Listed here are 6 crystals of space group Pmmm that contain carbon together with their formation energy, mean nearest-neighbour distance, lattice parameter b and density of states near the Fermi level, which were obtained from PBEsol calculations in the unnamed code.

| crystal | formation energy (eV/atom) | mean nearest-neighbour distance (Å) | b (Å) | DOS within 0.2 eV of the Fermi level (states/eV per atom) |
|---|---|---|---|---|
| Mn3In2Re3C2 | 0.20 | 2.158 | 4.060 | 0.828 |
| Hf2TaNbC4 | 0.09 | 2.212 | 4.974 | 0.397 |
| Ta3MoC4 | −0.49 | 2.199 | 4.424 | 0.390 |
| ZrTa3C4 | −0.76 | 2.226 | 4.494 | 0.323 |
| HfTa3C4 | −0.78 | 2.225 | 4.480 | 0.316 |
| TiTa3C4 | −0.79 | 2.191 | 4.412 | 0.333 |

- The smallest lattice parameter b is found for Mn3In2Re3C2 (4.060 Å), the largest lattice parameter b for Hf2TaNbC4 (4.974 Å).
- There is a general tendency for the lattice parameter b to be larger where the mean nearest-neighbour distance is larger.
- This does not hold for ZrTa3C4 compared with Hf2TaNbC4. With a larger mean nearest-neighbour distance, 2.226 Å versus 2.212 Å, ZrTa3C4 nonetheless has a smaller lattice parameter b, 4.494 Å versus 4.974 Å.
- The series TiTa3C4 4.412 Å, ZrTa3C4 4.494 Å, HfTa3C4 4.480 Å shows no consistent rise or fall of the lattice parameter b as one element is exchanged for those below it in its group.